# Comparing surface energy and mean nearest-neighbour distance in films with (11-20) faces

The table below collects the surface energy and mean nearest-neighbour distance for 6 films with (11-20) faces, computed with rigid-ion Morse in LAMMPS 22 Jul 2025.

\begin{tabular}{lrrrr}
\hline
crystal & crystal structure & film & surface energy (J/m²) & mean nearest-neighbour distance (Å) \\
\hline
AlCuO2(11-20) & P6\_3/mmc & 7.2 Å & 1.49 & 1.8145 \\
MgZn3O4(11-20) & R3m & 4.8 Å & 1.29 & 1.9113 \\
MgZn2O3(11-20) & P3m1 & 9.8 Å & 1.28 & 1.9336 \\
MgZnO2(11-20) & P3m1 & 6.6 Å & 1.27 & 1.9341 \\
MgO(11-20) & P6\_3/mmc & 10.5 Å & 1.17 & 2.0112 \\
BaSrO2(11-20) & P-6m2 & 3.6 Å & 0.97 & 2.4266 \\
\hline
\end{tabular}

Here the ranking by surface energy is the ranking by mean nearest-neighbour distance turned upside down, crystal for crystal. Nothing in the table has a mean nearest-neighbour distance above that of BaSrO2(11-20), 2.4266 Å, or below that of AlCuO2(11-20), 1.8145 Å.